Maximum atomic spin moment, volume per atom and formation energy across crystals of four elements

Ran 8 crystals of four elements in VASP 6.6.1 with PBE+U. The table lists the resulting maximum atomic spin moment, volume per atom and formation energy.

| crystal | structure | max. spin moment of an atom (μB) | volume per atom (Å³) | formation energy (eV/atom) |
|---|---|---|---|---|
| SrVSi3O9 | P-6c2 | 1.01 | 13.14 | -3.14 |
| VCdFeO4 | Pnma | 4.28 | 11.07 | -1.88 |
| Ba5Cr4MoO15 | Amm2 | 2.79 | 13.06 | -2.62 |
| V3NiO6F2 | Amm2 | 1.79 | 10.86 | -2.40 |
| BaNaCo2F7 | Imma | 2.79 | 14.70 | -2.97 |
| Na3Cr2AgO6 | P6_322 | 2.95 | 13.75 | -1.52 |
| Mn2AgBiO4 | P4/nmm | 4.53 | 17.13 | -1.41 |
| FeCoCuF6 | P321 | 3.76 | 12.15 | -2.24 |

Largest value of maximum atomic spin moment is for Mn2AgBiO4 (4.53 μB). Smallest is for SrVSi3O9 (1.01 μB). Crystals with a larger maximum atomic spin moment mostly have a higher formation energy too. Not without exceptions. BaNaCo2F7 and V3NiO6F2 go against this. Maximum atomic spin moment: 2.79 μB for BaNaCo2F7, 1.79 μB for V3NiO6F2. Formation energy: -2.97 eV/atom for BaNaCo2F7, -2.40 eV/atom for V3NiO6F2. So BaNaCo2F7 has the larger maximum atomic spin moment but the lower formation energy.